## Films with (11-20) faces: ionisation energy, electron affinity and band gap

The ionisation energy, electron affinity and band gap of 6 films with (11-20) faces are shown below. They were computed with VASP at the r2SCAN level. Before the calculations, all structures were relaxed with LDA.

| crystal | crystal structure | film | ionisation energy (eV) | electron affinity (eV) | band gap (eV) |
|---|---|---|---|---|---|
| Hg2TeSe(11-20) | P3m1 | 8.8 Å | 5.3 | 4.27 | 1.1 |
| Ga2In2As3P(11-20) | R3m | 8.2 Å | 5.3 | 3.86 | 1.4 |
| NaSnP(11-20) | P6_3mc | 5.8 Å | 4.4 | 3.27 | 1.1 |
| MgZn3CdS5(11-20) | R3m | 3.8 Å | 6.3 | 3.22 | 3.1 |
| MgZnSe2(11-20) | R3m | 6.1 Å | 6.0 | 3.20 | 2.8 |
| Mg2SeS(11-20) | R3m | 6.1 Å | 6.2 | 2.77 | 3.4 |

The 3 crystals that contain magnesium have a mean band gap of 3.1 eV. The others have a mean of 1.2 eV. Most crystals with a larger band gap also show a higher ionisation energy. Mg2SeS(11-20) and MgZn3CdS5(11-20) are an exception. Mg2SeS(11-20) has the larger band gap (3.4 eV against 3.1 eV). Yet its ionisation energy is lower, at 6.2 eV against 6.3 eV.